**Formation energy and volume per atom for crystals that contain aluminium**

Listed here are 8 crystals that contain aluminium with their formation energy and volume per atom. All values were calculated with MACE-MPA-0 in MACE.

\begin{tabular}{lrrr}
\hline
crystal & structure & formation energy (eV/atom) & volume per atom (Å³) \\
\hline
Al2B3N5 & Cm & -1.0952 & 9.09 \\
TiAlN2 & P4/nmm & -1.4220 & 9.14 \\
Al2SiO5 & P-1 & -3.0889 & 9.52 \\
Sc3AlN4 & P2/c & -1.7125 & 10.76 \\
Y2Sc4AlGa3In2N12 & C2 & -0.9329 & 11.68 \\
MnAlCo2 & P4/mmm & -0.3442 & 11.70 \\
TiAlWC & R3m & -0.4250 & 13.74 \\
Ti4TaAl9Mo2 & Pmmm & -0.3361 & 15.75 \\
\hline
\end{tabular}

On the whole, the volume per atom follows the formation energy, with a higher formation energy usually accompanied by a larger volume per atom. For Al2B3N5 and Al2SiO5, the tendency is reversed. Although Al2B3N5 has the higher formation energy (-1.0952 eV/atom against -3.0889 eV/atom), its volume per atom of 9.09 Å³ is smaller than that of Al2SiO5, 9.52 Å³.